**Crystals of space group P4/mmm, with calculated longitudinal speed of sound and shear modulus**

The longitudinal speed of sound and shear modulus listed here for 12 crystals of space group P4/mmm are calculated values. We obtained them with PBEsol in VASP 6.6.1.

| crystal | longitudinal speed of sound (km/s) | shear modulus (GPa) |
|---|---|---|
| NbPtRu2 | 6.17 | 174 |
| BaNaNb2O6 | 7.63 | 106 |
| Ga2CoRu | 5.86 | 98 |
| ZrZn2Al | 5.77 | 75 |
| Ta2AlCu | 4.74 | 71 |
| InNi2Au | 4.54 | 67 |
| Ti3Co | 6.14 | 57 |
| SrCa2BiN | 4.68 | 46 |
| La2SbAs | 4.17 | 35 |
| MnCd2 | 3.71 | 29 |
| Sn2TeSe | 3.73 | 28 |
| Na4SrSe2I2 | 2.84 | 5 |

- The shear modulus ranges from 5 GPa for Na4SrSe2I2 to 174 GPa for NbPtRu2.
- As a rule, the shear modulus is higher where the longitudinal speed of sound is higher. This is a tendency, not a strict law.
- Ti3Co and ZrZn2Al are an example where the tendency fails: the longitudinal speed of sound of Ti3Co is higher (6.14 km/s against 5.77 km/s), and still its shear modulus, 57 GPa, is lower than the 75 GPa found for ZrZn2Al.
- NbPtRu2 and Ti3Co have nearly the same longitudinal speed of sound (6.17 km/s and 6.14 km/s) but clearly different shear moduli: 174 GPa and 57 GPa.